Results for crystals that contain nitrogen: minimum direct gap and effective electron mass

Calculations with revTPSS in VASP gave the minimum direct gap and effective electron mass of 6 crystals that contain nitrogen, which are listed in the table. The crystal structures had been relaxed with LDA before these calculations.

| crystal | structure | minimum direct gap (eV) | electron mass (mₑ) |
|---|---|---|---|
| ScInN2 | Cm | 1.4 | 0.225 |
| Sc2AlInN4 | P2/m | 1.5 | 0.470 |
| SiGeSn2N4 | Pmc2_1 | 1.2 | 0.267 |
| ZnSiN2 | R3m | 0.8 | 0.225 |
| Zr2SiN4 | Pm | 2.2 | 0.941 |
| Mg2SiGeN4 | P2_1 | 3.7 | 0.299 |

Crystals with a larger effective electron mass mostly had a larger minimum direct gap as well. Sc2AlInN4 (effective electron mass 0.470 mₑ, minimum direct gap 1.5 eV) and Mg2SiGeN4 (effective electron mass 0.299 mₑ, minimum direct gap 3.7 eV) did not fit: the crystal with the larger effective electron mass had the smaller minimum direct gap. The largest minimum direct gap in the table belonged to Mg2SiGeN4 (3.7 eV), the smallest to ZnSiN2 (0.8 eV).